Results for crystals of space group Cmmm: formation energies

For 7 crystals of space group Cmmm, we calculated formation energies with RPA@r2SCAN as implemented in VASP, and the results are collected below. The structures used here had already been relaxed with r2SCAN. The formula alone gives the mean atomic mass, so that column does not depend on the calculations.

| crystal | formation energy (eV/atom) | mean atomic mass (u) |
|---|---|---|
| CaMgC4 | 0.0155 | 18.74 |
| Si4CN3 | 0.4573 | 20.80 |
| SrNi2O3 | -1.5995 | 42.17 |
| Ti2SiGe | -0.4311 | 49.11 |
| RuWO4 | -1.5662 | 58.15 |
| TaAl | -0.2474 | 103.97 |
| AuRh3 | 0.1540 | 126.43 |

Sorting the table by formation energy does not bring the mean atomic mass into any clear order. For the formation energy, the extremes are Si4CN3 (0.4573 eV/atom) and SrNi2O3 (-1.5995 eV/atom).